Listed below are 9 sheets that contain gallium with their mean nearest-neighbour distance, layer spacing and band gap. The values were calculated in VASP 6.6.1 at the r2SCAN+D3(BJ) level.

\begin{tabular}{lrrrr}
\hline
crystal & form & mean nearest-neighbour distance (Å) & layer spacing (Å) & band gap (eV) \\
\hline
Ga2Se5 & 2 layers & 2.4197 & 6.22 & 1.6 \\
Ga6TeSe5 & 2 layers & 2.4584 & 8.15 & 1.8 \\
Ga2In2Se3S & 2 layers & 2.5086 & 8.20 & 1.6 \\
GaIn3Se2S2 & 2 layers & 2.4924 & 8.25 & 1.6 \\
Ga2TeSe & turned 180°, Te over a hollow & 2.4966 & 8.25 & 1.4 \\
GaTlTeSe & 2 layers & 2.6575 & 8.43 & 0.5 \\
GaInTe2 & turned 180°, Te over In & 2.6838 & 8.77 & 1.2 \\
GaSb & parallel, Sb over Ga & 2.7510 & 9.33 & 0.0 \\
GaIn2SeS3 & 2 layers & 2.4542 & 12.84 & 0.0 \\
\hline
\end{tabular}

Where the layer spacing was larger, the band gap was usually smaller. One counterexample was Ga6TeSe5, whose layer spacing of 8.15 Å was larger than that of Ga2Se5, at 6.22 Å. Its band gap, 1.8 eV, was nevertheless larger than the 1.6 eV found for Ga2Se5.